Below are density of states near the Fermi level and substitution energy for 12 point defects in crystals that contain ruthenium. These are calculated values, obtained with PBEsol in VASP 6.6.1.

```json
[
  {"crystal": "NiRuSi4", "crystal structure": "P4/mmm", "defect": "Au-doped, cell of 24 atoms", "DOS within 0.4 eV of the Fermi level (states/eV per atom)": 0.26, "substitution energy (eV)": 1.22},
  {"crystal": "RuB2", "crystal structure": "Pmmn", "defect": "Co-doped, cell of 24 atoms", "DOS within 0.4 eV of the Fermi level (states/eV per atom)": 0.31, "substitution energy (eV)": 0.74},
  {"crystal": "Al3Ru2", "crystal structure": "I4/mmm", "defect": "Pb-doped, cell of 25 atoms", "DOS within 0.4 eV of the Fermi level (states/eV per atom)": 0.31, "substitution energy (eV)": 2.87},
  {"crystal": "Ba2TiRuO6", "crystal structure": "Fm-3m", "defect": "Ta-doped, cell of 40 atoms", "DOS within 0.4 eV of the Fermi level (states/eV per atom)": 0.32, "substitution energy (eV)": -0.07},
  {"crystal": "NiRuSi2", "crystal structure": "P4/mmm", "defect": "Pd-doped, cell of 32 atoms", "DOS within 0.4 eV of the Fermi level (states/eV per atom)": 0.41, "substitution energy (eV)": 1.14},
  {"crystal": "BaRuO3", "crystal structure": "R-3m", "defect": "N-doped, cell of 30 atoms", "DOS within 0.4 eV of the Fermi level (states/eV per atom)": 0.52, "substitution energy (eV)": 2.26},
  {"crystal": "LaRu2P2", "crystal structure": "I4/mmm", "defect": "Co-doped, cell of 25 atoms", "DOS within 0.4 eV of the Fermi level (states/eV per atom)": 0.53, "substitution energy (eV)": 0.19},
  {"crystal": "AlRu", "crystal structure": "CsCl type", "defect": "Ir-doped, cell of 32 atoms", "DOS within 0.4 eV of the Fermi level (states/eV per atom)": 0.70, "substitution energy (eV)": -0.86},
  {"crystal": "Ru", "crystal structure": "fcc", "defect": "Co-doped, cell of 27 atoms", "DOS within 0.4 eV of the Fermi level (states/eV per atom)": 1.03, "substitution energy (eV)": 0.26},
  {"crystal": "TaRu", "crystal structure": "R-3m", "defect": "Ti-doped, cell of 32 atoms", "DOS within 0.4 eV of the Fermi level (states/eV per atom)": 1.08, "substitution energy (eV)": -0.60},
  {"crystal": "PtRu", "crystal structure": "R-3m", "defect": "Pd-doped, +1% biaxial strain in the (0001) plane, cell of 32 atoms", "DOS within 0.4 eV of the Fermi level (states/eV per atom)": 1.28, "substitution energy (eV)": -0.25},
  {"crystal": "CoRu", "crystal structure": "P4/mmm", "defect": "Cu-doped, cell of 32 atoms", "DOS within 0.4 eV of the Fermi level (states/eV per atom)": 1.45, "substitution energy (eV)": 0.16}
]
```

Cu-doped CoRu has the highest density of states near the Fermi level in the table, at 1.45 states/eV per atom. Au-doped NiRuSi4 has the lowest, at 0.26 states/eV per atom. The substitution energy and the density of states near the Fermi level tend to move in opposite directions in this table. The tendency does not hold for Cu-doped CoRu and Ir-doped AlRu. Here Cu-doped CoRu has the higher substitution energy, 0.16 eV against -0.86 eV, but a higher density of states near the Fermi level, 1.45 states/eV per atom against 0.70 states/eV per atom.

Each defect is neutral. Its energy assumes that atoms are exchanged with the pure elements.